**Values of Poisson's ratio and Young's modulus in crystals that contain vanadium**

For 13 crystals that contain vanadium I have put together the Poisson's ratio and Young's modulus below. None of these numbers are measured. They come from PBEsol calculations run in the unnamed code.

```
crystal,structure,Poisson's ratio,Young's modulus (GPa)
VRuSi,half-Heusler,0.410,106
V6GeSn,Pm-3,0.382,132
TiTaVAl5,P4/mmm,0.243,203
Ta2VCN2,Amm2,0.264,440
VMn2Sn,Heusler,0.307,247
V3Rh5,Amm2,0.299,324
HfTaVC3,Imm2,0.214,508
VBe3O4,Pm-3m,0.293,282
LaVMo2,P2/m,0.364,71
MgVS2,C2/m,0.255,136
VNi4Mo,Pmmm,0.319,270
V2Co,I4/mcm,0.357,194
VSnO4,P-42_1m,0.299,262
```

VRuSi has the highest Poisson's ratio in the table, at 0.410. The lowest Poisson's ratio belongs to HfTaVC3, at 0.214. The Young's modulus and the Poisson's ratio mostly move in opposite directions here, with a higher Young's modulus usually meaning a lower Poisson's ratio. The tendency does not hold for VNi4Mo and MgVS2. Although VNi4Mo has a higher Young's modulus (270 GPa against 136 GPa), its Poisson's ratio (0.319) is higher than that of MgVS2 (0.255). If you separate out the 3 crystals that contain tantalum, their mean Poisson's ratio is 0.240, compared with 0.329 for the rest.

These calculations say nothing about whether every one of these crystals can be synthesised, and some exist only on paper.